## Results for crystals that contain tungsten: Sommerfeld coefficient, maximum instantaneous d-shell moment and quasiparticle mass enhancement

The following table holds Sommerfeld coefficient, maximum instantaneous d-shell moment and quasiparticle mass enhancement of 16 crystals that contain tungsten, as computed with PBEsol+DMFT in w2dynamics 1.1.5 on the bands of Quantum ESPRESSO 7.5. Before these calculations, another method, r2SCAN, relaxes the crystal structures. The calculations assume a paramagnet at 600 K.

```
crystal     structure  Sommerfeld coefficient γ (mJ/(K²·mol of atoms))  max. instantaneous moment of a d shell (μB)  mass enhancement
VW               Cmmm                                            2.664                                         1.84              1.20
VIr2W            Imma                                            1.496                                         1.83              1.11
VWB4             Pmmm                                            1.279                                         1.81              1.19
VW3N5              Cm                                            1.570                                         1.77              1.32
WMo3            Fm-3m                                            1.676                                         1.75              1.08
VW2CN2           Amm2                                            0.977                                         1.71              1.07
TaNbW2           Pmmm                                            1.748                                         1.71              1.03
Ta2VWN4          P3m1                                            0.658                                         1.69              1.06
VWSi2C4          P3m1                                            0.806                                         1.67              1.05
Nb2W2CN3         P3m1                                            0.659                                         1.65              1.06
NbWSi2C4         P3m1                                            0.789                                         1.63              1.02
HfTiWSi6           P2                                            0.594                                         1.63              1.04
CoW         CsCl type                                            8.705                                         1.59              1.86
Al3WMo2O12       C2/m                                            1.421                                         1.58              1.48
TiWSiC3          P3m1                                            1.191                                         1.47              1.05
RuWO4            Cmmm                                            1.629                                         1.35              1.35
```

The Sommerfeld coefficient does not follow the maximum instantaneous d-shell moment in any clear way here. VW has the largest maximum instantaneous d-shell moment in the table, at 1.84 μB, and RuWO4 the smallest, at 1.35 μB. CoW and Al3WMo2O12 have nearly the same maximum instantaneous d-shell moment (1.59 μB and 1.58 μB), but their Sommerfeld coefficient differs clearly: 8.705 mJ/(K²·mol of atoms) against 1.421 mJ/(K²·mol of atoms).